## Crystals of three elements: calculated band gap, formation energy and volume per atom

The table below gives the band gap, formation energy and volume per atom for 16 crystals of three elements. All values were obtained from MS-B86bl calculations carried out in VASP 6.6.1.

```
crystal                    band gap (eV)  formation energy (eV/atom)  volume per atom (Å³)
HgPb3S4 (P-43m)                      0.2                       -0.19                33.969
TaMo3C4 (Pm-3m)                      0.0                        0.01                10.534
RbCdF3 (cubic perovskite)            3.6                       -2.30                18.517
GaCuS2 (I-42d)                       1.0                       -0.48                18.943
B2AsP (Cm)                           1.3                       -0.26                12.778
NaCdF3 (cubic perovskite)            3.1                       -2.13                17.578
SiSnAs2 (I-42d)                      0.0                        0.13                24.057
LiNbO3 (R3c)                         3.9                       -2.49                10.911
Al6SbP5 (P3m1)                       0.5                       -0.55                22.214
AlInSe2 (P4/mmm)                     0.0                       -0.29                23.044
Ga3InAs4 (Pm-3m)                     0.0                        0.02                20.313
TiTaSi2 (P2_1/m)                     0.0                       -0.55                14.964
Si3GeO8 (Pmmm)                       4.3                       -2.25                 8.339
SrTiO3 (R-3)                         3.9                       -2.98                13.656
LiNbSe3 (R3c)                        0.9                       -0.72                22.819
ZrHfAl4 (F-43m)                      0.0                       -0.49                17.533
```

A higher formation energy is, for most of the crystals, accompanied by a smaller band gap. This trend is not without exceptions. B2AsP has a higher formation energy than TiTaSi2 (-0.26 eV/atom against -0.55 eV/atom), yet its band gap is larger (1.3 eV against 0.0 eV). Separating the 3 crystals that contain oxygen from the rest gives mean values of the band gap of 4.0 eV and 0.8 eV, respectively.